Calculated values of formation energies are tabulated for 11 crystals of three elements. The method is PBE and the program GPAW. The mean atomic mass column is obtained from the formula, not from the calculations.

| crystal | structure | mean atomic mass (u) | formation energy (eV/atom) |
|---|---|---|---|
| LiZn3B | P6/mmm | 42.78 | 0.2345 |
| Ni4SiGe | C2/m | 55.91 | −0.3786 |
| Co2SeS | P2_1/m | 57.22 | −0.2316 |
| Ni7IrSi4 | P-3m1 | 59.62 | −0.4864 |
| TaNb6P7 | P-6m2 | 68.23 | −1.0242 |
| Mn2Ni9Pt | P4/mmm | 69.43 | −0.0797 |
| CoCu2Sn | Cmcm | 76.18 | 0.0700 |
| HfSnC2 | P3m1 | 80.31 | 0.1917 |
| Mn2InAu | P4/mmm | 105.42 | 0.0890 |
| LaAgTe2 | R-3m | 125.50 | −0.9297 |
| Sn3PbTe4 | Pm-3m | 134.22 | −0.3031 |

The extremes of formation energy are LiZn3B with 0.2345 eV/atom and TaNb6P7 with −1.0242 eV/atom. Across this table, the mean atomic mass gives no clear guide to the formation energy. With almost equal mean atomic masses, 68.23 u for TaNb6P7 and 69.43 u for Mn2Ni9Pt, the two still differ clearly in formation energy (−1.0242 eV/atom, −0.0797 eV/atom).